This table collects calculated minimum optical phonon frequency, shear modulus and mean nearest-neighbour distance for 17 crystals of space group Imm2 that contain tellurium, obtained with PET-MAD-S 1.6 in UPET.

| crystal | min. optical phonon at Γ (cm⁻¹) | shear modulus (GPa) | mean nearest-neighbour distance (Å) |
|---|---|---|---|
| Mg3Te2Se | 52 | 15 | 2.6605 |
| Zn2HgTe2Se | 33 | 21 | 2.6047 |
| Mg2Hg3Te4Se | 21 | 12 | 2.7538 |
| Hg3Te2Se | 20 | 12 | 2.7433 |
| HfReTe2S2 | 44 | 16 | 2.5315 |
| GaInTeS2 | 38 | 16 | 2.4139 |
| Au2SnTe3 | 19 | 12 | 2.7330 |
| Mg2Zn3Te4Se | 41 | 20 | 2.6427 |
| Zn3Cd4Te7 | 25 | 17 | 2.7199 |
| Zn3Cd2TeSe4 | 33 | 22 | 2.5429 |
| Zn4CdTe4S | 43 | 23 | 2.5476 |
| Zn5Te2Se3 | 50 | 27 | 2.4899 |
| ZnHg2Te2Se | 20 | 17 | 2.6751 |
| Zn3Be2Te4Se | 50 | 31 | 2.5054 |
| Zn3Te2Se | 60 | 26 | 2.5252 |
| Cd3Te2Se | 32 | 13 | 2.7244 |
| PtReTe2S2 | 46 | 15 | 2.4680 |

The minimum optical phonon frequency ranges from 19 cm⁻¹ for Au2SnTe3 to 60 cm⁻¹ for Zn3Te2Se. Most crystals with a higher minimum optical phonon frequency show a smaller mean nearest-neighbour distance.

Mg3Te2Se and GaInTeS2 are one exception to this tendency: Mg3Te2Se has the higher minimum optical phonon frequency (52 cm⁻¹ against 38 cm⁻¹), yet its mean nearest-neighbour distance is larger (2.6605 Å against 2.4139 Å). Averaged over the 4 crystals that contain mercury, the minimum optical phonon frequency is 24 cm⁻¹. The remaining crystals average 41 cm⁻¹.